Computed density and volume per atom for crystals of space group P6/mmm

Using the unnamed code at the PBE level, I obtained the density and volume per atom for 14 crystals of space group P6/mmm, as tabulated below. The mean atomic mass is taken from the formula of each crystal and does not come from the computations.

```
crystal	density (g/cm³)	mean atomic mass (u)	volume per atom (Å³)
BaPb4	8.332	193	38.5
RbTaAs2	4.839	104	35.7
YTi	3.910	68	29.0
Y3N2	3.810	59	25.7
Cs2H3	2.153	54	41.5
Ga2F	5.286	53	16.6
Ni2Si	7.138	48	11.3
Cu3O2	5.225	45	14.2
ZrC4	4.376	28	10.6
Mg2Si3N	1.621	24	25.1
CsH5	3.352	23	11.4
Be4B2Se	2.141	20	15.1
ZrH5	2.133	16	12.5
MgB3	1.702	14	13.8
```

- The density ranges from 1.621 g/cm³ for Mg2Si3N to 8.332 g/cm³ for BaPb4.
- In general, the density is higher where the mean atomic mass is higher, although the trend is not strict.
- An exception: YTi has a higher mean atomic mass than Ni2Si (68 u against 48 u), yet its density of 3.910 g/cm³ is lower than the 7.138 g/cm³ of Ni2Si.
- Although the atoms of YTi are heavier, it is the less dense of the two, because they take up more room: 29.0 Å³ per atom against 11.3 Å³ for Ni2Si. Since density is the mean atomic mass divided by the volume per atom, this larger volume fully accounts for the result.
- Although the mean atomic mass of Cs2H3 (54 u) is close to that of Ga2F (53 u), their densities differ markedly, at 2.153 g/cm³ and 5.286 g/cm³.